# Crystals that contain nitrogen: calculated formation energy and mean nearest-neighbour distance

Calculations with rev-vdW-DF2 in CP2K 2026.2 supply the formation energy and mean nearest-neighbour distance of the 9 crystals that contain nitrogen gathered in the following table. Unlike the other columns, the mean atomic mass comes from the formula, not from the calculations.

```
crystal            formation energy (eV/atom)  mean nearest-neighbour distance (Å)  mean atomic mass (u)
Al2GaInN4 (P-42m)                      -0.861                                 1.96                  36.8
Mg2SbN3 (Cmc2_1)                       -0.395                                 2.04                  35.4
Zr4CN2 (I4/mmm)                        -1.476                                 2.27                  57.8
HfWN2 (Cm)                             -1.120                                 2.20                  97.6
ZrWN2 (P-3m1)                          -1.024                                 2.22                  75.8
ScN (rock salt)                        -2.217                                 2.25                  29.5
Zr2HfN3 (I4/mmm)                       -1.994                                 2.25                  67.2
HfTaCN (P3m1)                          -1.325                                 2.22                  96.4
TaMoN2 (P-6m2)                         -0.968                                 2.20                  76.2
```

A larger mean nearest-neighbour distance is, for the most part, accompanied by a lower formation energy. One exception is Zr4CN2: its mean nearest-neighbour distance is larger than that of ScN (2.27 Å against 2.25 Å), yet its formation energy, -1.476 eV/atom, is higher than that of ScN, -2.217 eV/atom. Across the table, the formation energy is highest for Mg2SbN3 (-0.395 eV/atom) and lowest for ScN (-2.217 eV/atom).